## Computed formation energy and band gap for crystals of space group I-42m that contain sulfur

I've put the formation energy and band gap of 12 crystals of space group I-42m that contain sulfur into the table below. The figures come from PBEsol calculations run in Quantum ESPRESSO. The mean atomic mass isn't a calculated result, of course: it follows directly from the formula.

```
crystal,formation energy (eV/atom),mean atomic mass (u),band gap (eV)
Mg4TeSe2S,-1.152,52,2.36
Na2CdSnS4,-0.769,51,1.86
Zn2AlCuS4,-0.831,44,1.67
CsAg2PS4,-0.479,63,1.13
ZrHf2TiS8,-1.342,63,0.61
TaCu3S4,-0.548,62,0.56
Cu2HgSiS4,-0.442,61,0.47
Au2HgGeS4,-0.099,99,0.00
SrCaPb2S6,-0.856,73,0.00
Cu2HgSnS4,-0.337,72,0.00
Hg4TeS3,-0.147,128,0.00
Cu2ZnSnS4,-0.491,55,0.00
```

If you compare two crystals, the one with the higher mean atomic mass usually has the smaller band gap. CsAg2PS4 goes against this: its mean atomic mass is higher than that of Cu2ZnSnS4 (63 u against 55 u), yet its band gap is larger (1.13 eV against 0.00 eV). The 4 crystals that contain mercury have a mean band gap of 0.12 eV, compared with 1.02 eV for the rest.